This exercise uses calculated data for 17 point defects in crystals that contain aluminium. The table gives maximum shift of a host atom and defect formation energy, obtained with PET-OMat-S in UPET.

```
crystal     crystal structure                                                                                    defect  max. shift of a host atom (Å)  defect formation energy (eV)
AlGa3In2N6                 Pm                                         In-on-Ga antisite (site 1 of 3), cell of 24 atoms                           0.14                          1.29
AlBN2                    P3m1  B-on-Al antisite (site 2 of 2), −2% biaxial strain in the (0001) plane, cell of 32 atoms                           0.25                         −0.18
AlH3                     Pnnm                                                 H vacancy (site 2 of 4), cell of 47 atoms                           0.31                          0.70
ScAlMgO4                  R3m               Mg interstitial, +0.5% biaxial strain in the (0001) plane, cell of 29 atoms                           0.38                          4.54
AlRh3                P6_3/mmc                                                              Rh vacancy, cell of 23 atoms                           0.08                          1.46
Al4As3P                  Amm2                                          P-on-As antisite (site 2 of 2), cell of 64 atoms                           0.07                         −0.30
AlF3                ReO3 type                                                              Al vacancy, cell of 31 atoms                           0.03                         17.32
ScAlN2                 P4/mmm                                       N vacancy (next to 4 Al and 2 Sc), cell of 63 atoms                           0.13                          3.17
Al5Mo                    R-3c                                                              Mo vacancy, cell of 35 atoms                           0.06                          3.03
GaAl3N4                  P3m1                                                 N vacancy (site 4 of 4), cell of 31 atoms                           0.03                          4.66
Cr4AlCuSe8              F-43m                               Cu-on-Se antisite (next to 3 Cr and 1 Cu), cell of 28 atoms                           0.36                          2.94
AlGaIn2N4                 I-4                                                       Al-on-Ga antisite, cell of 32 atoms                           0.06                         −1.86
Al5Rh4Ir                 P4/m                                                       Ir-on-Rh antisite, cell of 30 atoms                           0.01                          0.25
Al4Ni                    I4/m                                                       Al-on-Ni antisite, cell of 30 atoms                           0.14                          1.17
ThAl3                P6_3/mmc                                                          C interstitial, cell of 25 atoms                           0.14                          0.94
HfAl2                P6_3/mmc                                                       Al-on-Hf antisite, cell of 36 atoms                           0.05                          2.42
La2Al3Si                P-6m2                                                          C interstitial, cell of 25 atoms                           0.20                          1.10
```

Plotting the defect formation energy against the maximum shift of a host atom would give a scattered picture. In this table the two show no clear connection. Look at the column for the defect formation energy. Its largest entry, 17.32 eV, is that of the Al vacancy in AlF3. Its smallest entry, −1.86 eV, is that of the Al-on-Ga antisite in AlGaIn2N4.

We consider neutral defects only. Each energy assumes that atoms are exchanged with the pure elements.